**Computed values of electron affinity, minimum direct gap and ionisation energy for films that contain oxygen**

The following table gives calculated values for the electron affinity, minimum direct gap and ionisation energy of 18 films that contain oxygen. All values come from PBEsol calculations performed in the unnamed plane-wave code.

```
crystal         crystal structure    film  electron affinity (eV)  minimum direct gap (eV)  ionisation energy (eV)
CdSnO3(11-20)                 R-3  11.0 Å                   5.744                    1.125                   6.869
LiSbO3(11-20)                 R-3   5.2 Å                   5.043                    1.975                   7.008
SnO2(001)                  rutile   6.4 Å                   6.065                    0.870                   6.935
Ba3Sc2O6(101)              I4/mmm  12.1 Å                   1.738                    2.543                   4.281
Ba2Sn3O8(110)                C2/m   5.7 Å                   2.897                    2.202                   4.921
ZnSiO3(11-20)                 R-3   9.5 Å                   4.242                    2.991                   7.234
HfTiO4(001)                  P2/c   7.6 Å                   3.724                    2.381                   6.105
MgSb2O6(100)             P4_2/mnm   9.4 Å                   6.433                    1.759                   8.191
NbGaO4(010)                  Cmmm  13.4 Å                   5.334                    1.892                   7.226
LiGeBO4(100)                  I-4   9.0 Å                   3.782                    3.462                   7.193
Mg2As2O7(110)                C2/m  10.2 Å                   4.195                    3.506                   7.662
BaScIO2(100)                 Cmcm   6.0 Å                   3.800                    2.378                   6.020
ZnO(110)                 P4_2/mnm   5.9 Å                   4.874                    1.551                   6.425
Mg2V2O7(110)                 C2/m  15.1 Å                   4.803                    2.674                   7.415
TiO2(001)                I4_1/amd  21.5 Å                   4.841                    1.764                   6.231
Mg2ZnO3(11-20)              P-3m1   4.5 Å                   3.828                    0.534                   4.333
KClO3(010)                 P2_1/m   8.4 Å                   1.565                    5.037                   6.602
ZnGeO3(001)                  Pnma   7.5 Å                   5.672                    1.412                   7.084
```

A larger electron affinity is usually accompanied by a smaller minimum direct gap in this table. Not every pair follows the trend. NbGaO4(010), whose electron affinity is larger than that of Mg2ZnO3(11-20) (5.334 eV versus 3.828 eV), has a minimum direct gap of 1.892 eV, which is larger than the 0.534 eV found for Mg2ZnO3(11-20).

The same irregularity appears in the comparison of ZnSiO3(11-20) with Ba2Sn3O8(110), where ZnSiO3(11-20) combines the larger electron affinity (4.242 eV, against 2.897 eV) with a minimum direct gap that is larger (2.991 eV, against 2.202 eV). LiGeBO4(100) and Mg2ZnO3(11-20) have nearly the same electron affinity, 3.782 eV and 3.828 eV, yet their minimum direct gaps differ clearly, at 3.462 eV and 0.534 eV.